# Table of change in volume per atom, distance to the site's neighbours and density of states near the Fermi level for niobium-doped crystals

Below are the change in volume per atom, distance to the site's neighbours and density of states near the Fermi level of 16 niobium-doped crystals. All values come from calculations with r2SCAN+SOC in the unnamed plane-wave code.

| crystal | crystal structure | defect | change in volume (%) | mean distance to neighbours (Å) | DOS within 0.4 eV of the Fermi level (states/eV per atom) |
|---|---|---|---|---|---|
| VMoB4 | Pmmm | Nb-doped, cell of 24 atoms | 2.2 | 2.390 | 0.43 |
| WSi2 | I4/mmm | Nb-doped, cell of 48 atoms | 1.4 | 2.680 | 0.14 |
| VRu | CsCl type | Nb-doped, cell of 32 atoms | 1.3 | 2.701 | 1.42 |
| AlRu | CsCl type | Nb-doped, cell of 32 atoms | 1.3 | 2.623 | 0.70 |
| VIr3 | Cu3Au type | Nb-doped, cell of 32 atoms | 1.0 | 2.734 | 0.57 |
| Ir | fcc | Nb-doped, cell of 36 atoms | 0.5 | 2.728 | 0.88 |
| GaMo2C | P6_3/mmc | Nb-doped, cell of 32 atoms | 0.5 | 2.156 | 0.55 |
| TiCr2 | cubic Laves | Nb-doped, cell of 24 atoms | 0.5 | 2.874 | 0.58 |
| Ti3Pd5 | P4/mmm | Nb-doped, cell of 32 atoms | 0.5 | 2.932 | 0.72 |
| Pd | fcc | Nb-doped, cell of 27 atoms | 0.4 | 2.735 | 1.36 |
| Ti2AlC | P6_3/mmc | Nb-doped, cell of 32 atoms | 0.3 | 2.146 | 0.37 |
| TaN | WC type | Nb-doped, −2.4% biaxial strain in the (0001) plane, cell of 36 atoms | 0.0 | 2.210 | 0.03 |
| Ta15W | Pm-3m | Nb-doped, cell of 32 atoms | 0.0 | 2.878 | 1.23 |
| Sc7P3 | P6_3mc | Nb-doped, cell of 40 atoms | -0.9 | 2.654 | 0.80 |
| HfB2 | P6/mmm | Nb-doped, cell of 24 atoms | -0.9 | 2.493 | 0.13 |
| ZrB2 | P6/mmm | Nb-doped, cell of 24 atoms | -1.4 | 2.518 | 0.14 |

With 2.932 Å, the distance to the site's neighbours of Nb-doped Ti3Pd5 is the largest in the table. The distance to the site's neighbours of Nb-doped Ti2AlC, 2.146 Å, is the smallest. On the whole, the density of states near the Fermi level and the distance to the site's neighbours rise together: where the density of states near the Fermi level is higher, the distance to the site's neighbours is mostly larger too. An exception can be seen in Nb-doped VRu and Nb-doped Ti3Pd5. With a density of states near the Fermi level of 1.42 states/eV per atom against 0.72 states/eV per atom, Nb-doped VRu has the higher density of states near the Fermi level, and still its distance to the site's neighbours is smaller: 2.701 Å against 2.932 Å for Nb-doped Ti3Pd5.